The table below lists the transverse speed of sound, mean nearest-neighbour distance and elastic constant C44 of 13 crystals of three elements, all calculated at the PET-OMAD-S level with UPET 0.3.1.

```
crystal,transverse speed of sound (km/s),mean nearest-neighbour distance (Å),C44 (GPa)
InB3N4 (P-43m),5.446,1.71,179
Zr4CN3 (Pm-3m),4.418,2.29,110
SrCuO2 (P4/mmm),3.341,2.10,49
BaTiO3 (R3m),2.977,2.05,40
HfSiC2 (P-4m2),2.747,1.99,38
CaPd2Si2 (I4/mmm),2.637,2.56,55
Ga2TeS (P4/mmm),2.130,2.75,23
YCu2Sn (Heusler),2.049,2.83,40
PdPtSi (half-Heusler),1.833,2.45,45
AuPd2Te6 (P-31m),1.830,2.73,42
SrIF (P4/nmm),1.702,2.78,11
Al3InAg4 (P-6m2),1.677,2.80,25
AlCuRu (half-Heusler),1.600,2.43,23
```

No crystal in the table exceeds InB3N4 in elastic constant C44 (179 GPa), and none falls below SrIF (11 GPa). In most cases, the crystal with the higher transverse speed of sound of a given pair is also the one with the higher elastic constant C44. Compare HfSiC2 with PdPtSi. With 2.747 km/s against 1.833 km/s, HfSiC2 has a higher transverse speed of sound, yet its elastic constant C44 of 38 GPa is lower than the 45 GPa of PdPtSi.